Calculated lattice parameter a and density of crystals of space group Pa-3

Calculations with WC in SIESTA give the lattice parameter a and density for each of the 8 crystals of space group Pa-3 in the table.

```json
[
  {"crystal": "HgSe2", "a (Å)": 6.69, "density (g/cm³)": 7.95},
  {"crystal": "CdSe2", "a (Å)": 6.63, "density (g/cm³)": 6.17},
  {"crystal": "RuTe2", "a (Å)": 6.45, "density (g/cm³)": 8.80},
  {"crystal": "ZnSe2", "a (Å)": 6.30, "density (g/cm³)": 5.94},
  {"crystal": "PdAs2", "a (Å)": 6.04, "density (g/cm³)": 7.74},
  {"crystal": "PbO2", "a (Å)": 5.45, "density (g/cm³)": 9.84},
  {"crystal": "PtN2", "a (Å)": 4.82, "density (g/cm³)": 13.22},
  {"crystal": "MgH2", "a (Å)": 4.79, "density (g/cm³)": 1.59}
]
```

Of the crystals in the table, HgSe2 has the largest lattice parameter a (6.69 Å) and MgH2 has the smallest lattice parameter a (4.79 Å). The lattice parameter a does not rise or fall with the density in any consistent manner here.